The longitudinal speed of sound and elastic constant C11 shown here for 9 crystals of space group P-6m2 were not measured but calculated, with SevenNet-0 as implemented in SevenNet 0.13.0. Unlike the other columns, the mean atomic mass was derived from the formula of each crystal rather than calculated.

```
crystal    longitudinal speed of sound (km/s)  C11 (GPa)  mean atomic mass (u)
TiV2CN2                                  7.57      420.6                  31.6
Sc2GaInO6                                7.01      252.6                  37.0
HfTiN2                                   6.67      417.1                  63.6
AlGaIn2O6                                6.65      255.3                  42.2
Co2CuAg                                  4.80      253.0                  72.3
Al2CuAg                                  4.56      108.4                  56.3
Cu7Ag                                    4.53      158.4                  69.1
YFePt4                                   3.94      217.2                 154.2
NaLiHg                                   2.01       25.2                  76.8
```

On the whole, the elastic constant C11 increased with the longitudinal speed of sound, so that crystals with a higher longitudinal speed of sound mostly had a higher elastic constant C11. A comparison of Sc2GaInO6 and AlGaIn2O6 gave a contrary result: Sc2GaInO6 had a higher longitudinal speed of sound (7.01 km/s, against 6.65 km/s for AlGaIn2O6), but its elastic constant C11 was lower (252.6 GPa, against 255.3 GPa). Al2CuAg and YFePt4 also departed from the tendency: the longitudinal speed of sound of Al2CuAg was higher (4.56 km/s compared with 3.94 km/s), but its elastic constant C11 (108.4 GPa) was lower than the elastic constant C11 of YFePt4 (217.2 GPa).